Results for point defects in crystals that contain silicon: change in volume per atom, gap between filled and empty levels and distance to the site's neighbours

The change in volume per atom, gap between filled and empty levels and distance to the site's neighbours of 9 point defects in crystals that contain silicon were computed with r2SCAN+D3(BJ). The unnamed code was used for all runs, and the table shows the results.

```
crystal     crystal structure                      defect  change in volume (%)  gap between filled and empty levels (eV)  mean distance to neighbours (Å)
SrSiO3       cubic perovskite  Se-doped, cell of 40 atoms                10.583                                       2.9                            2.332
Cd2SiGeO6                  R3  Sb-doped, cell of 40 atoms                 4.486                                       0.0                            2.004
ZnCu2SiS4              Pmn2_1  In-doped, cell of 32 atoms                 2.640                                       0.2                            2.624
SiO2                   rutile   V-doped, cell of 48 atoms                 1.547                                       1.3                            1.877
SiC               zinc blende  Au-doped, cell of 54 atoms                 1.490                                       0.0                            2.114
ZnCu2SiSe4             Pmn2_1  Ge-doped, cell of 32 atoms                 0.757                                       0.7                            2.385
BaSi2                  P4_332  Al-doped, cell of 48 atoms                 0.576                                       0.0                            2.498
SiGe13                    R3m                    7.69% Ga                 0.193                                       0.0                            2.453
CdCu2SiS4              Pmn2_1  Zn-doped, cell of 32 atoms                -1.578                                       1.6                            2.360
```

The 3 crystals that contain oxygen have a mean gap between filled and empty levels of 1.4 eV. The others have a mean of 0.4 eV. Across these crystals, the gap between filled and empty levels says little about the distance to the site's neighbours.